**A computational survey of distance to the site's neighbours and substitution energy in vanadium-doped crystals**

This table lists 11 vanadium-doped crystals together with their distance to the site's neighbours and substitution energy, each computed with PET-MAD-S 1.6 as implemented in UPET.

```
crystal  crystal structure                                                               defect  mean distance to neighbours (Å)  substitution energy (eV)
TaNbO5                P2/m                                            V-doped, cell of 28 atoms                           1.9817                       2.7
WO3                P-42_1m                                            V-doped, cell of 32 atoms                           1.9159                       1.6
WMoO6                 Cmcm                                            V-doped, cell of 32 atoms                           1.8232                       1.6
Ta3N5                 Cmcm                                            V-doped, cell of 48 atoms                           2.0755                       1.6
TiN              rock salt                                            V-doped, cell of 32 atoms                           2.1141                       1.5
Hf2Au               I4/mmm  V-doped, −0.75% biaxial strain in the (001) plane, cell of 27 atoms                           3.0246                       1.1
TaMoN               P4/nmm                                            V-doped, cell of 24 atoms                           2.1925                       0.3
Nb                     bcc                                            V-doped, cell of 32 atoms                           2.8231                       0.1
TaN                WC type                                            V-doped, cell of 36 atoms                           2.2133                      -0.2
Ta3WN4               P-6m2                                            V-doped, cell of 32 atoms                           2.2112                      -0.2
W4Mo                  R-3m                                            V-doped, cell of 35 atoms                           2.7264                      -0.4
```

Of the crystals considered, V-doped TaNbO5 has the highest substitution energy, at 2.7 eV, whereas V-doped W4Mo has the lowest, at -0.4 eV. The distance to the site's neighbours and the substitution energy broadly move in opposite directions: where the former is larger, the latter is usually lower.

One exception is V-doped Hf2Au relative to V-doped Ta3WN4. The distance to the site's neighbours is 3.0246 Å for V-doped Hf2Au and 2.2112 Å for V-doped Ta3WN4, but the substitution energy of V-doped Hf2Au, 1.1 eV, is higher than the -0.2 eV of V-doped Ta3WN4. Averaged over the 3 crystals that contain oxygen, the substitution energy is 2.0 eV. For the other crystals the mean is 0.5 eV. Defect energies are given for neutral defects, taking the pure elements as the reservoirs for exchanged atoms.